### Computed maximum gap near the Fermi level and maximum atomic spin moment of point defects in crystals that contain silicon

The following table holds the maximum gap near the Fermi level and maximum atomic spin moment of 14 point defects in crystals that contain silicon. Each value was obtained from a PBEsol calculation in SIESTA. Before these calculations, the structures were relaxed with r2SCAN.

| crystal | crystal structure | defect | max. gap near the Fermi level (eV) | max. spin moment of an atom (μB) |
|---|---|---|---|---|
| YSiTe3 | – | Si-on-Te antisite, sheet, cell of 40 atoms | 0.5 | 1.08 |
| Al2SiO5 | P-1 | Si vacancy (site 1 of 2), cell of 31 atoms | 4.4 | 0.83 |
| SiS2 | I-42d | Ni-doped, cell of 24 atoms | 2.0 | 0.81 |
| SiC | zinc blende | 3.7% V | 1.2 | 0.79 |
| Si2SnN4 | Cc | Sn vacancy, cell of 27 atoms | 1.4 | 0.70 |
| LaScSi2O7 | C2 | 7.14% N | 2.8 | 0.69 |
| Cs2SiF6 | Fm-3m | Cu interstitial, cell of 37 atoms | 2.3 | 0.57 |
| SnSiO4 | Cmmm | Si vacancy, cell of 23 atoms | 2.1 | 0.55 |
| SiCO4 | P2_1 | Ga-doped, cell of 24 atoms | 4.9 | 0.46 |
| SiO2 | P3_221 | Cd-doped, cell of 54 atoms | 4.9 | 0.40 |
| Zr3Si3N8 | R3 | Ge-doped, cell of 28 atoms | 0.6 | 0.17 |
| K6Si2O7 | P2_1/c | K vacancy (site 2 of 3), cell of 29 atoms | 3.8 | 0.15 |
| AlAgSiO4 | I-4 | B-doped, cell of 35 atoms | 2.2 | 0.13 |
| In2Si2O7 | Fd-3m | Cd-doped, cell of 44 atoms | 1.9 | 0.10 |

Sorting the crystals by maximum gap near the Fermi level leaves their maximum atomic spin moments without a recognizable pattern. Averaged over the 8 crystals that contain oxygen, the maximum gap near the Fermi level is 3.4 eV. For the remaining crystals the mean is 1.3 eV.